Each of the 17 crystals that contain carbon in the table was calculated with r2SCAN in the unnamed code, and the table gives the resulting mean nearest-neighbour distance and density of states near the Fermi level.

| crystal | mean nearest-neighbour distance (Å) | DOS within 0.2 eV of the Fermi level (states/eV per atom) |
|---|---|---|
| GePb2C (Pmn2_1) | 2.41 | 0.13 |
| ZrNbC2 (P4/mmm) | 2.28 | 0.30 |
| HfTaNb2C4 (P4/mmm) | 2.26 | 0.30 |
| Si2Ge2SnC (I-4m2) | 2.25 | 0.20 |
| Hf2TiNbC4 (C2/m) | 2.24 | 0.21 |
| ZrMoC2 (P-6m2) | 2.22 | 0.15 |
| Nb2C (CdI2 type) | 2.20 | 0.33 |
| ZrNbMoC2 (R3m) | 2.20 | 0.27 |
| ZrTi3C4 (Cmmm) | 2.19 | 0.13 |
| Ta5NbC3 (Cm) | 2.19 | 0.23 |
| CrAlWC (P6_3mc) | 2.18 | 0.65 |
| VMoC2 (P-3m1) | 2.14 | 0.76 |
| Ti4CN3 (Cmmm) | 2.12 | 0.36 |
| Ti3C2 (P-3m1) | 2.10 | 0.67 |
| NbMo2CN2 (I4mm) | 2.09 | 0.53 |
| Ti4CN2 (I4/mmm) | 2.08 | 0.59 |
| TaSi2C3 (P3m1) | 1.93 | 0.34 |

The largest mean nearest-neighbour distance in the table belongs to GePb2C (2.41 Å), the smallest to TaSi2C3 (1.93 Å). Crystals with a larger mean nearest-neighbour distance tend to have a lower density of states near the Fermi level, though not in every case. A departure from this pattern is seen for ZrNbC2 and ZrTi3C4. Their mean nearest-neighbour distances are 2.28 Å and 2.19 Å, so ZrNbC2 has the larger mean nearest-neighbour distance, but the densities of states near the Fermi level are 0.30 states/eV per atom and 0.13 states/eV per atom, so the density of states near the Fermi level of ZrNbC2 is higher. Here, too, the tendency does not hold. For VMoC2, the mean nearest-neighbour distance is larger than for TaSi2C3 (2.14 Å and 1.93 Å), whereas the density of states near the Fermi level is higher (0.76 states/eV per atom and 0.34 states/eV per atom).